# Table of band gap and net spin moment per atom for crystals that contain lithium

What follows is a table of band gap and net spin moment per atom for 10 crystals that contain lithium, computed with r2SCAN in the unnamed plane-wave code. For the crystal structures, a relaxation with another method, PBEsol, was done first. The mean atomic mass is fixed by the formula, so it is not something the calculations produced.

\begin{tabular}{lrrrr}
\hline
crystal & structure & band gap (eV) & mean atomic mass (u) & net moment per atom (μB) \\
\hline
LiMnBi2 & P4/nmm & 0.000 & 120.0 & 0.97 \\
LiNbMnO4 & P4\_322 & 1.724 & 31.3 & 0.71 \\
LiNbVO4 & P4\_322 & 0.325 & 30.7 & 0.43 \\
LiMg6CrO8 & P4/mmm & 1.125 & 20.8 & 0.19 \\
Li2Co3Ni3C2 & P-4m2 & 0.000 & 39.1 & 0.53 \\
LiVSe2 & R-3m & 0.000 & 54.0 & 0.50 \\
LiMg6MnO8 & P4/mmm & 0.000 & 21.0 & 0.25 \\
LiCrF4 & P2/m & 2.802 & 22.5 & 0.50 \\
LiMn2FeO6 & R3 & 1.594 & 26.9 & 0.10 \\
LiCu2F5 & Cmcm & 0.555 & 28.6 & 0.25 \\
\hline
\end{tabular}

Of the crystals in the table, LiMnBi2 has the largest net spin moment per atom (0.97 μB) and LiMn2FeO6 the smallest net spin moment per atom (0.10 μB). There is a tendency for a higher mean atomic mass to go with a larger net spin moment per atom. It is a tendency, not a strict rule. Compare LiVSe2 with LiNbMnO4: the mean atomic mass is 54.0 u for LiVSe2 and 31.3 u for LiNbMnO4, so LiVSe2 has the higher mean atomic mass. Even so, its net spin moment per atom of 0.50 μB is smaller than the 0.71 μB of LiNbMnO4. Another pair that does not fit is LiMn2FeO6 and LiMg6MnO8. Although LiMn2FeO6 has the higher mean atomic mass, at 26.9 u versus 21.0 u, its net spin moment per atom is smaller: 0.10 μB against 0.25 μB for LiMg6MnO8.